For 14 films with (001) faces, the table gives the work function and density of states near the Fermi level as PBEsol calculations in SIESTA 5.4.2 yield them. The structures we use had previously been relaxed with a different method, r2SCAN.

```json
[
  {"crystal": "NbPt8(001)", "crystal structure": "I4/mmm", "film": "7.8 Å", "work function (eV)": 5.14, "DOS within 0.2 eV of the Fermi level (states/eV per atom)": 1.096},
  {"crystal": "RhRu(001)", "crystal structure": "C2/m", "film": "12.3 Å", "work function (eV)": 4.96, "DOS within 0.2 eV of the Fermi level (states/eV per atom)": 1.372},
  {"crystal": "Pd4Se(001)", "crystal structure": "P-42_1c", "film": "5.6 Å", "work function (eV)": 4.95, "DOS within 0.2 eV of the Fermi level (states/eV per atom)": 0.872},
  {"crystal": "Co2MoB4(001)", "crystal structure": "Immm", "film": "12.3 Å", "work function (eV)": 4.88, "DOS within 0.2 eV of the Fermi level (states/eV per atom)": 0.418},
  {"crystal": "WP(001)", "crystal structure": "Pnma", "film": "6.2 Å", "work function (eV)": 4.81, "DOS within 0.2 eV of the Fermi level (states/eV per atom)": 0.846},
  {"crystal": "NiRuMo(001)", "crystal structure": "C2/m", "film": "18.0 Å", "work function (eV)": 4.57, "DOS within 0.2 eV of the Fermi level (states/eV per atom)": 1.095},
  {"crystal": "HfTa2Ge6(001)", "crystal structure": "C222", "film": "6.8 Å", "work function (eV)": 4.40, "DOS within 0.2 eV of the Fermi level (states/eV per atom)": 0.734},
  {"crystal": "YC2(001)", "crystal structure": "I4/mmm", "film": "15.4 Å", "work function (eV)": 4.30, "DOS within 0.2 eV of the Fermi level (states/eV per atom)": 0.309},
  {"crystal": "YGe3(001)", "crystal structure": "Cmcm", "film": "5.8 Å", "work function (eV)": 3.90, "DOS within 0.2 eV of the Fermi level (states/eV per atom)": 0.583},
  {"crystal": "In2Ni3Bi2(001)", "crystal structure": "C2/m", "film": "15.4 Å", "work function (eV)": 3.80, "DOS within 0.2 eV of the Fermi level (states/eV per atom)": 0.509},
  {"crystal": "LaBi(001)", "crystal structure": "rock salt", "film": "16.4 Å", "work function (eV)": 3.54, "DOS within 0.2 eV of the Fermi level (states/eV per atom)": 0.121},
  {"crystal": "W3Mo2(001)", "crystal structure": "C2/m", "film": "14.9 Å", "work function (eV)": 3.40, "DOS within 0.2 eV of the Fermi level (states/eV per atom)": 0.662},
  {"crystal": "BaPtGe(001)", "crystal structure": "P2_13", "film": "13.5 Å", "work function (eV)": 2.54, "DOS within 0.2 eV of the Fermi level (states/eV per atom)": 0.417},
  {"crystal": "Sr2VO4(001)", "crystal structure": "I4/mmm", "film": "6.3 Å", "work function (eV)": 1.29, "DOS within 0.2 eV of the Fermi level (states/eV per atom)": 0.385}
]
```

At the top of the range in work function stands NbPt8(001) with 5.14 eV. At the bottom stands Sr2VO4(001) with 1.29 eV. On the whole, the density of states near the Fermi level grows with the work function: where the work function is larger, the density of states near the Fermi level is mostly higher too. YC2(001) and W3Mo2(001) run against this trend: YC2(001) has the larger work function (4.30 eV against 3.40 eV), yet its density of states near the Fermi level is lower, 0.309 states/eV per atom against 0.662 states/eV per atom. RhRu(001) and Co2MoB4(001) have nearly the same work function, 4.96 eV and 4.88 eV, but their density of states near the Fermi level differs clearly: 1.372 states/eV per atom against 0.418 states/eV per atom.